Below are 11 crystals of space group P3m1 with their elastic constant C11, density and bulk modulus, as calculated using UPET with PET-OMAD-S.

| crystal | C11 (GPa) | density (g/cm³) | bulk modulus (GPa) |
|---|---|---|---|
| Ti3Ta2 | 176.3 | 9.70 | 141.5 |
| Zr3Hf2VN6 | 445.2 | 9.60 | 248.3 |
| ZrMoN2 | 422.3 | 8.22 | 281.4 |
| InBiTe | 47.1 | 8.17 | 41.3 |
| Ga2InBi3 | 59.9 | 7.23 | 37.5 |
| BaSrHgP2 | 82.7 | 5.79 | 42.8 |
| In2PN | 133.7 | 5.65 | 85.1 |
| AlIn2SbP2 | 91.4 | 4.64 | 59.0 |
| Al2Ga4Sb3P3 | 97.1 | 4.51 | 60.2 |
| MgCdS2 | 80.2 | 3.53 | 57.4 |
| Mg3CdTeS3 | 72.7 | 3.33 | 49.6 |

Where elastic constant C11 is higher, bulk modulus is usually higher too. One exception: Zr3Hf2VN6 has the higher elastic constant C11 (445.2 GPa against 422.3 GPa for ZrMoN2), yet its bulk modulus (248.3 GPa) is lower than that of ZrMoN2 (281.4 GPa). The highest bulk modulus in the table belongs to ZrMoN2 (281.4 GPa), the lowest to Ga2InBi3 (37.5 GPa).